**Computed values of density of states near the Fermi level and Fermi velocity for crystals that contain tungsten**

The density of states near the Fermi level and Fermi velocity of 13 crystals that contain tungsten were calculated with AM05 by means of SIESTA 5.4.2. The values are reported in the table below. Relaxation of the crystal structures had been carried out with PBEsol before the present calculations were made. The mean atomic mass given in the table is not a result of the calculations but follows directly from the formula.

```
crystal  structure  DOS within 0.2 eV of the Fermi level (states/eV per atom)  mean Fermi velocity (×10⁵ m/s)  mean atomic mass (u)
TaW2Mo        P2/m                                                       0.37                             7.8                 161.1
TaNbW2        P2/m                                                       0.68                             5.9                 160.4
ZrTaW2        P2/m                                                       1.08                             4.4                 160.0
W2Mo     CdI2 type                                                       0.49                             8.0                 154.5
TiTaW2        P2/m                                                       1.14                             3.9                 149.1
W2C      CdI2 type                                                       0.46                             7.0                 126.6
CoCuW2      P4/mmm                                                       0.95                             3.8                 122.5
CoNiW2        Pmmm                                                       0.68                             3.9                 121.3
TiRu2W      P4/mmm                                                       0.71                             4.5                 108.5
TiCuRuW       P4mm                                                       0.69                             3.3                  99.1
ZrWC2        P-6m2                                                       0.64                             3.1                  74.8
VWN2        P4/mmm                                                       0.77                             4.4                  65.7
AlWN2         P3m1                                                       0.67                             2.5                  59.7
```

- At one end of the range lies W2Mo, with a Fermi velocity of 8.0 ×10⁵ m/s, and at the other end lies AlWN2, with a Fermi velocity of 2.5 ×10⁵ m/s.
- Crystals with a higher mean atomic mass tend to have a higher Fermi velocity as well.
- Comparison of TiTaW2 with TiRu2W shows a departure from this pattern. The mean atomic mass of TiTaW2 is higher (149.1 u compared with 108.5 u), whereas its Fermi velocity is lower (3.9 ×10⁵ m/s compared with 4.5 ×10⁵ m/s).
- Another deviation is observed for CoCuW2 and VWN2. Of the two, the higher mean atomic mass belongs to CoCuW2, at 122.5 u against 65.7 u, whereas the Fermi velocity of CoCuW2 is lower, at 3.8 ×10⁵ m/s against 4.4 ×10⁵ m/s.
- Although TaW2Mo and ZrTaW2 hardly differ in the mean atomic mass, at 161.1 u and 160.0 u, a clear difference is seen in the Fermi velocity, at 7.8 ×10⁵ m/s and 4.4 ×10⁵ m/s.